Band gap, ionisation energy and electron affinity across films that contain tellurium

Calculations with SCAN in VASP supplied the band gap, ionisation energy and electron affinity for the 15 films that contain tellurium listed here. Before these calculations, the structures were relaxed with a different method, PBE.

```
crystal            crystal structure                     film  band gap (eV)  ionisation energy (eV)  electron affinity (eV)
Na2Li4Te3(111)                     –  11 Å, Na at the surface           2.05                     2.9                     0.8
Li4In2Te3(111)                     –  11 Å, In at the surface           1.95                     4.7                     2.8
Mg4TeSe3(11-20)                  R3m                    4.3 Å           3.38                     6.4                     3.0
KInTe2(101)                   I4/mcm                   11.3 Å           1.52                     5.0                     3.5
Zn2Cd3TeSe4(010)                  Cm                    4.3 Å           2.34                     5.9                     3.6
CdHgTeSe(11-20)                  R3m                    4.6 Å           1.73                     5.6                     3.8
Cd5Te4S(11-20)                   R3m                    6.9 Å           1.70                     5.6                     3.9
SnTe(001)                  rock salt                    9.6 Å           0.30                     4.2                     3.9
GeSnTeS(11-20)                   R3m                    8.3 Å           1.01                     5.0                     4.0
Li4Cu2Te3(111)                     –  11 Å, Cu at the surface           1.11                     5.1                     4.0
GeSn2Te2Se(11-20)               P3m1                    8.7 Å           0.80                     4.9                     4.1
Si5Te2O8(001)                      –   9 Å, Te at the surface           1.85                     5.9                     4.1
Cd6Te5Se(10-10)                 P31m                   13.9 Å           1.48                     5.6                     4.2
GeTe(11-20)                        –  13 Å, Ge at the surface           0.69                     4.9                     4.2
HgTe(110)                zinc blende                    9.4 Å           0.58                     5.1                     4.5
```

As a rule, though not without exceptions, the electron affinity falls as the band gap rises. The tendency does not hold everywhere. For Cd6Te5Se(10-10), the band gap is 1.48 eV, above the 0.30 eV of SnTe(001), but the electron affinity of Cd6Te5Se(10-10), 4.2 eV, is larger than that of SnTe(001), 3.9 eV. Among these crystals, Mg4TeSe3(11-20) has the largest band gap, at 3.38 eV, and SnTe(001) the smallest, at 0.30 eV.